**Table of net spin moment per atom and density of states at the Fermi level for crystals that contain manganese**

The table below gives the net spin moment per atom and density of states at the Fermi level of 6 crystals that contain manganese, calculated with PBEsol in VASP. Before these calculations, the structures had been relaxed with PBE, which is not the method used for the values here. The mean atomic mass in the table is not a calculated result. It follows directly from the chemical formula.

```json
[
  {"crystal": "BaMnPbSb (Imm2)", "net moment per atom (μB)": 0.01, "DOS at the Fermi level (states/eV per atom)": 0.696, "mean atomic mass (u)": 130},
  {"crystal": "MnW (R-3m)", "net moment per atom (μB)": 0.73, "DOS at the Fermi level (states/eV per atom)": 1.173, "mean atomic mass (u)": 119},
  {"crystal": "MnW (Cmmm)", "net moment per atom (μB)": 0.67, "DOS at the Fermi level (states/eV per atom)": 0.838, "mean atomic mass (u)": 119},
  {"crystal": "Mn2NiSn (Ama2)", "net moment per atom (μB)": 1.19, "DOS at the Fermi level (states/eV per atom)": 0.834, "mean atomic mass (u)": 72},
  {"crystal": "Mn2AlGa (Pmmm)", "net moment per atom (μB)": 1.21, "DOS at the Fermi level (states/eV per atom)": 0.521, "mean atomic mass (u)": 52},
  {"crystal": "MnB (Cmcm)", "net moment per atom (μB)": 0.87, "DOS at the Fermi level (states/eV per atom)": 0.493, "mean atomic mass (u)": 33}
]
```

- Of all the crystals listed, Mn2AlGa has the largest net spin moment per atom (1.21 μB) and BaMnPbSb the smallest (0.01 μB).
- Here mean atomic mass and net spin moment per atom tend to go in opposite directions: where the mean atomic mass is higher, the net spin moment per atom is mostly smaller.
- A counterexample is Mn2NiSn, which has a higher mean atomic mass than MnB (72 u against 33 u) and still a net spin moment per atom that is larger (1.19 μB against 0.87 μB).